## Crystals of space group P-43m that contain carbon: density and formation energy

For 7 crystals of space group P-43m that contain carbon, the density and formation energy were calculated with PET-MAD-S 1.6. The calculations were done in UPET. The table shows the results.

<table>
<tr><th>crystal</th><th>density (g/cm³)</th><th>formation energy (eV/atom)</th></tr>
<tr><td>GeSn4C3</td><td>6.43</td><td>0.768</td></tr>
<tr><td>Sn7C</td><td>5.93</td><td>0.386</td></tr>
<tr><td>Nb4Ge3C</td><td>5.83</td><td>0.492</td></tr>
<tr><td>Ge3Sn4C</td><td>5.82</td><td>0.329</td></tr>
<tr><td>Ge4Sn3C</td><td>5.79</td><td>0.398</td></tr>
<tr><td>Ge7C</td><td>5.49</td><td>0.289</td></tr>
<tr><td>Si7C</td><td>2.51</td><td>0.166</td></tr>
</table>

Crystals with a higher formation energy tend to have a higher density as well. This is a general trend and not a strict rule. The trend does not hold for Nb4Ge3C and Sn7C. Nb4Ge3C has a formation energy of 0.492 eV/atom, while Sn7C has 0.386 eV/atom. However, Nb4Ge3C has a density of 5.83 g/cm³, which is lower than the 5.93 g/cm³ of Sn7C. A mean density of 5.99 g/cm³ is found for the 4 crystals that contain tin. The remaining crystals give a mean of 4.61 g/cm³.